Calculated maximum zone-centre phonon frequency without LO shift and mean nearest-neighbour distance, crystals that contain oxygen

The table lists maximum zone-centre phonon frequency without LO shift and mean nearest-neighbour distance for 11 crystals that contain oxygen. We compute all values with SevenNet-0 in SevenNet 0.13.0.

| crystal | max. phonon at Γ, no LO shift (cm⁻¹) | mean nearest-neighbour distance (Å) |
|---|---|---|
| Ta2SO4 (C2/m) | 925 | 1.9826 |
| HfSiGe2O8 (Pmmm) | 899 | 1.8850 |
| LuAlIn2O6 (P4/mmm) | 845 | 2.0732 |
| MgAl4CdO8 (F-43m) | 816 | 1.9579 |
| Ba2WPbO6 (I4/m) | 757 | 2.1798 |
| LaLuCu2O4 (C2/m) | 673 | 1.9491 |
| Sr4SnPbO8 (C2/m) | 650 | 2.1982 |
| Cr2GaAuO4 (C2/m) | 578 | 2.0280 |
| Mg2Zn3Cd3O8 (P3m1) | 558 | 2.0323 |
| GdLuO3 (P3m1) | 507 | 2.2610 |
| Zr4Hf2CO5 (P3m1) | 501 | 2.2415 |

We see a general tendency for a larger mean nearest-neighbour distance to go with a lower maximum zone-centre phonon frequency without LO shift. Not every pair follows the pattern. For LuAlIn2O6 and LaLuCu2O4, the mean nearest-neighbour distances are 2.0732 Å and 1.9491 Å, so LuAlIn2O6 has the larger mean nearest-neighbour distance, yet the maximum zone-centre phonon frequencies without LO shift are 845 cm⁻¹ and 673 cm⁻¹, and the maximum zone-centre phonon frequency without LO shift of LuAlIn2O6 is the higher one. The maximum zone-centre phonon frequency without LO shift is highest for Ta2SO4 (925 cm⁻¹) and lowest for Zr4Hf2CO5 (501 cm⁻¹).